Computed values of density of states near the Fermi level, change in volume per atom and distance to the site's neighbours for point defects in crystals that contain titanium

I used VASP 6.6.1 with PBEsol to calculate the density of states near the Fermi level, change in volume per atom and distance to the site's neighbours of 8 point defects in crystals that contain titanium. The table collects the results.

| crystal | crystal structure | defect | DOS within 0.4 eV of the Fermi level (states/eV per atom) | change in volume (%) | mean distance to neighbours (Å) |
|---|---|---|---|---|---|
| ZrTiN2 | P-6m2 | 25% Ta | 0.354 | -1.57 | 2.18 |
| HfTiN2 | P-3m1 | 11.1% Ta | 0.367 | -0.45 | 2.23 |
| LaTi2O6 | I-42m | Sr-doped, cell of 36 atoms | 0.500 | 0.49 | 2.79 |
| TiNbSi4 | Amm2 | 12.5% Ge | 0.412 | 1.50 | 2.61 |
| TiMoN2 | P-6 | 16.7% Hf | 0.191 | 2.01 | 2.15 |
| Hf2Ti3N5 | R-3m | 16.7% Zr | 0.354 | 2.42 | 2.28 |
| TiVBe4 | F-43m | 25% Zr | 0.629 | 2.67 | 2.69 |
| TiB | Pnma | 25% Hf | 0.540 | 5.84 | 2.45 |

As a rule, the density of states near the Fermi level and the distance to the site's neighbours rise together in this table, though not in every case. The tendency does not hold for HfTiN2 with 11.1% Ta and Hf2Ti3N5 with 16.7% Zr. The density of states near the Fermi level of HfTiN2 with 11.1% Ta is higher (0.367 states/eV per atom against 0.354 states/eV per atom), but its distance to the site's neighbours (2.23 Å) is smaller than that of Hf2Ti3N5 with 16.7% Zr (2.28 Å). The distance to the site's neighbours of Sr-doped LaTi2O6, 2.79 Å, is the largest in the table, and that of TiMoN2 with 16.7% Hf, 2.15 Å, is the smallest. For the crystals that contain nitrogen, 4 in all, the distance to the site's neighbours averages 2.21 Å, while the others average 2.63 Å.